The following table summarizes the defect formation energy, gap between filled and empty levels and outward shift of the neighbours calculated for 9 point defects in crystals that contain titanium, where every calculation used r2SCAN in the unnamed plane-wave code.

| crystal | crystal structure | defect | defect formation energy (eV) | gap between filled and empty levels (eV) | mean outward shift of neighbours (Å) |
|---|---|---|---|---|---|
| Mg2TiGeO6 | R3 | Mg vacancy (site 2 of 2), cell of 39 atoms | 9.722 | 0.000 | 0.11 |
| Sr2ZrTiO6 | I4/m | Sr vacancy, cell of 39 atoms | 9.558 | 0.000 | 0.12 |
| Ti2AlNi2P | R3m | Ti vacancy (10-fold site), cell of 23 atoms | 4.127 | 0.000 | -0.03 |
| Y2Ti2O7 | Fd-3m | Ti vacancy, cell of 43 atoms | 16.069 | 0.000 | 0.18 |
| ZrHfTi2O8 | Cm | O vacancy (site 2 of 8), cell of 35 atoms | 5.966 | 0.429 | 0.01 |
| PbTiO3 | P4mm | O vacancy (1-fold site), cell of 29 atoms | 5.520 | 0.543 | 0.47 |
| Ti2SiGeO8 | Immm | O vacancy (next to 1 Ge, 1 Si and 1 Ti), cell of 35 atoms | 4.755 | 1.172 | 0.01 |
| Ti3PbO8 | Cmmm | O vacancy (next to 1 O, 1 Pb and 2 Ti), cell of 23 atoms | 1.393 | 2.012 | -0.17 |
| ZrTi3O8 | Cmmm | Zr-on-Ti antisite (site 1 of 2), cell of 48 atoms | -0.967 | 2.481 | 0.10 |

A lower defect formation energy is mostly found in crystals whose gap between filled and empty levels is larger. This trend does not hold for every pair, however. Of the O vacancy in ZrHfTi2O8 and the Ti vacancy in Ti2AlNi2P, the O vacancy in ZrHfTi2O8 has the larger gap between filled and empty levels (0.429 eV against 0.000 eV), yet its defect formation energy (5.966 eV) is higher than that of the Ti vacancy in Ti2AlNi2P (4.127 eV).

We treat the defects as neutral and give their energies for the exchange of atoms with the pure elements.